Here we collect the maximum gap near the Fermi level and distance to the site's neighbours of 6 gadolinium-doped crystals. Every value was calculated with PBEsol, using the unnamed code.

```
crystal  crystal structure                      defect  max. gap near the Fermi level (eV)  mean distance to neighbours (Å)
PbTe             rock salt  Gd-doped, cell of 32 atoms                               0.715                            3.139
Bi2SeO2             I4/mmm  Gd-doped, cell of 25 atoms                               0.871                            2.295
SrTiO3              I4/mcm  Gd-doped, cell of 40 atoms                               1.759                            2.151
BaTiO3                Amm2  Gd-doped, cell of 40 atoms                               2.464                            2.197
HfO2              P4_2/nmc  Gd-doped, cell of 24 atoms                               3.290                            2.290
CaF2              fluorite  Gd-doped, cell of 24 atoms                               3.614                            2.379
```

Looking down the maximum gap near the Fermi level column, the largest value belongs to Gd-doped CaF2 (3.614 eV) and the smallest to Gd-doped PbTe (0.715 eV). For these crystals, the distance to the site's neighbours and the maximum gap near the Fermi level appear to vary independently of each other. Compare Gd-doped Bi2SeO2 with Gd-doped HfO2: the distance to the site's neighbours is almost equal, 2.295 Å against 2.290 Å, while the maximum gap near the Fermi level is 0.871 eV against 3.290 eV.